## Calculated electron affinity, minimum direct gap and ionisation energy of sheets that contain selenium

Calculations with r2SCAN in VASP provided the electron affinity, minimum direct gap and ionisation energy of 15 sheets that contain selenium, which are summarized in the table below. The crystal structures used here had been relaxed beforehand with PBE+D3(BJ).

```
crystal                         form  electron affinity (eV)  minimum direct gap (eV)  ionisation energy (eV)
WSeS                        4 layers                    3.64                    1.859                   4.611
WSe2                        4 layers                    3.85                    1.711                   4.989
WMoSe4                      2 layers                    3.91                    1.453                   5.202
As2Se3                      2 layers                    4.39                    0.962                   5.296
Sb2Se3                  single layer                    4.29                    1.083                   5.335
Bi2Te2Se     turned 180°, Te over Te                    4.40                    1.125                   5.376
GaSe                        3 layers                    3.88                    1.706                   5.557
Hf2TiSe6                single layer                    5.34                    0.240                   5.559
Bi2Se3                      2 layers                    5.01                    0.750                   5.763
HfSe2                       4 layers                    5.08                    1.716                   5.776
InSe         turned 180°, Se over Se                    4.41                    1.651                   6.023
ZrHf2Se3S3              single layer                    5.08                    1.075                   6.045
Zr2Hf2Se3S5             single layer                    5.26                    1.012                   6.190
SnSe2                   single layer                    5.24                    1.403                   6.282
Y2Se3                       2 layers                    4.72                    2.720                   6.899
```

The highest ionisation energy in the table belongs to Y2Se3, at 6.899 eV, and the lowest to WSeS, at 4.611 eV. There is a general tendency for the ionisation energy to be higher in crystals whose electron affinity is larger. An exception is found in Hf2TiSe6 and Y2Se3. The electron affinity is 5.34 eV for Hf2TiSe6 and 4.72 eV for Y2Se3, so Hf2TiSe6 has the larger electron affinity, while its ionisation energy, 5.559 eV, is lower than that of Y2Se3, 6.899 eV. The mean ionisation energy is 5.842 eV for the crystals outside the group of 3 that contain tungsten, and 4.934 eV within that group.